Calculated densities of states near the Fermi level of crystals of space group P-3m1 that contain carbon

For 8 crystals of space group P-3m1 that contain carbon, the densities of states near the Fermi level given below were calculated with r2SCAN in VASP 6.6.1. Structural relaxation preceded these calculations and used PBE. The column of mean atomic mass is fixed by the composition and does not depend on the calculations.

\begin{tabular}{lrr}
\hline
crystal & DOS within 0.2 eV of the Fermi level (states/eV per atom) & mean atomic mass (u) \\
\hline
Rb4CoAuC4 & 0.406 & 64.6 \\
HfNb2CN2 & 0.345 & 67.4 \\
ZrHf2CN2 & 0.264 & 81.4 \\
TiNb2CN2 & 0.427 & 45.6 \\
Hf2TiC3 & 0.123 & 73.5 \\
Ti4Al2CN & 0.444 & 33.9 \\
ZrNb2CN2 & 0.366 & 52.8 \\
MgTl2C2 & 0.338 & 91.4 \\
\hline
\end{tabular}

Crystals with a higher density of states near the Fermi level tend to have a lower mean atomic mass. The trend does not hold for MgTl2C2 relative to Hf2TiC3. The density of states near the Fermi level is higher for MgTl2C2 (0.338 states/eV per atom) than for Hf2TiC3 (0.123 states/eV per atom), while the mean atomic mass is higher for MgTl2C2 (91.4 u) than for Hf2TiC3 (73.5 u). In the series TiNb2CN2 0.427 states/eV per atom, ZrNb2CN2 0.366 states/eV per atom, HfNb2CN2 0.345 states/eV per atom, where a single element descends one group of the periodic table, the density of states near the Fermi level drops at each step. No crystal in the table exceeds Ti4Al2CN in density of states near the Fermi level, at 0.444 states/eV per atom, and none falls below Hf2TiC3, at 0.123 states/eV per atom. Splitting the table into the 3 crystals that contain hafnium and the rest gives a mean density of states near the Fermi level of 0.244 states/eV per atom for the first group and 0.396 states/eV per atom for the second.